# Crystals that contain oxygen: calculated Young's modulus and band gap

For 8 crystals that contain oxygen, the table reports the Young's modulus and band gap. All entries come from r2SCAN calculations that we run in VASP.

```
crystal            structure  Young's modulus (GPa)  band gap (eV)
CsSbO3      cubic perovskite                 246.96            0.0
SrCuO2                P4/mmm                 181.47            0.0
Ba2TiMoO6              Fm-3m                 270.92            0.0
SnSiO4                  Pmmm                 321.07            2.6
CaTa2O6                Fm-3m                 300.14            2.6
HfSnO4                  Cmmm                 272.27            3.0
BaSrNbAlO6             F-43m                 279.87            3.5
SiO2                    C2/m                 406.80            6.8
```

The Young's modulus and the band gap follow a common trend: where the Young's modulus is higher, the band gap is usually larger too. Compared with BaSrNbAlO6, SnSiO4 has a higher Young's modulus (321.07 GPa against 279.87 GPa), yet a smaller band gap (2.6 eV against 3.5 eV), contrary to the trend.